## Calculated density of states near the Fermi level and density of crystals that contain titanium

Calculations with r2SCAN, carried out in VASP 6.6.1, provided the density of states near the Fermi level and density of the 12 crystals that contain titanium given in the table. The mean atomic mass is given for reference and is derived from the chemical formula alone.

```
crystal   structure  DOS within 0.2 eV of the Fermi level (states/eV per atom)  mean atomic mass (u)  density (g/cm³)
TiAl3        P4/mmm                                                       0.73                  32.2              3.3
TiS2       I4_1/amd                                                       0.10                  37.3              3.1
TiVWC2          R3m                                                       0.41                  61.3              9.1
TiMo2S4        C2/m                                                       0.65                  52.6              5.3
TiAl         P4/nmm                                                       0.93                  37.4              3.8
TiTaVSi3       Imm2                                                       0.64                  60.7              6.3
ZrTiNbN3       Imm2                                                       0.38                  45.7              7.0
TiTc      CsCl type                                                       0.81                  72.4              8.2
TiPtSi2        Pmma                                                       0.46                  74.8              8.4
TiAs       P6_3/mmc                                                       0.47                  61.4              5.9
HfTi2CN2       P3m1                                                       0.35                  52.4              8.3
Ti2Pb2O5     P4/mmm                                                       0.29                  65.6              7.8
```

The highest density of states near the Fermi level in the table is found for TiAl, at 0.93 states/eV per atom, and the lowest for TiS2, at 0.10 states/eV per atom. For the crystals in the table, the density gives no clear indication of the density of states near the Fermi level.

From calculations of this kind it is not apparent whether all of these crystals can be made. Some of them exist only on paper.